Here we list minimum direct gaps for 14 crystals that contain hafnium. The calculations used HSE06 and were run in VASP 6.6.1. The structures used here come from an earlier relaxation with PBE. The mean atomic mass is given by the formula of each crystal. It is not a result of the calculations.

| crystal | structure | mean atomic mass (u) | minimum direct gap (eV) |
|---|---|---|---|
| HfO2 | P4_2/nmc | 70 | 6.4 |
| SrHfO3 | R3m | 63 | 5.7 |
| Sr2ZrHfO6 | I4/m | 54 | 5.4 |
| MgHfO3 | R3m | 50 | 4.1 |
| HfPbO3 | R3m | 87 | 4.1 |
| Sr2HfPbO6 | Fm-3m | 66 | 3.8 |
| HfTiPb2O6 | Amm2 | 74 | 3.6 |
| HfTi2Pb3O9 | P-3m1 | 69 | 3.5 |
| Ce3HfO8 | P4/mmm | 61 | 3.5 |
| HfTi2GeO8 | Imm2 | 40 | 3.1 |
| HfGe3O8 | Pmmm | 44 | 2.8 |
| HfPbO4 | P-4m2 | 75 | 1.8 |
| Zr2HfTiS8 | P-4m2 | 55 | 1.2 |
| HfTiSe4 | Pc | 90 | 1.1 |

The minimum direct gap is largest for HfO2 and smallest for HfTiSe4. The values are 6.4 eV and 1.1 eV. The minimum direct gap does not follow the mean atomic mass in any clear way in these data. A similar mean atomic mass does not mean a similar minimum direct gap. HfO2 and HfTi2Pb3O9 have 70 u and 69 u, but 6.4 eV and 3.5 eV. Mean minimum direct gap: 5.0 eV for the 3 crystals that contain strontium, 3.2 eV for the others.